## Crystals of space group C222 that contain oxygen: maximum zone-centre phonon frequency without LO shift, minimum optical phonon frequency and lattice parameter c

Here we list 7 crystals of space group C222 that contain oxygen together with their maximum zone-centre phonon frequency without LO shift, minimum optical phonon frequency and lattice parameter c. The values are results of PET-OMat-S calculations that we run in UPET 0.3.1.

```
crystal    max. phonon at Γ, no LO shift (cm⁻¹)  min. optical phonon at Γ (cm⁻¹)  c (Å)
Zr2HfTiO8                                   791                              101  5.610
HfTa2VO8                                    848                               72  5.633
ScNb2GaO8                                   882                              -91  5.500
ZrTi2MoO8                                   758                             -117  5.543
HfVIr2O8                                    767                             -191  5.536
HfTi2VO8                                    752                             -267  5.452
HfV3O8                                      767                             -772  5.444
```

The lattice parameter c ranges from 5.444 Å for HfV3O8 to 5.633 Å for HfTa2VO8. Most crystals that have a higher minimum optical phonon frequency also show a larger lattice parameter c. Compare Zr2HfTiO8 with HfTa2VO8: Zr2HfTiO8 has the higher minimum optical phonon frequency, 101 cm⁻¹ against 72 cm⁻¹, while its lattice parameter c of 5.610 Å is smaller than the 5.633 Å of HfTa2VO8. We list imaginary phonon frequencies as negative numbers here. Any negative entry shows that the structure is unstable in this form. Calculations of this kind do not show whether all of these crystals can be made, and some of them exist only on paper.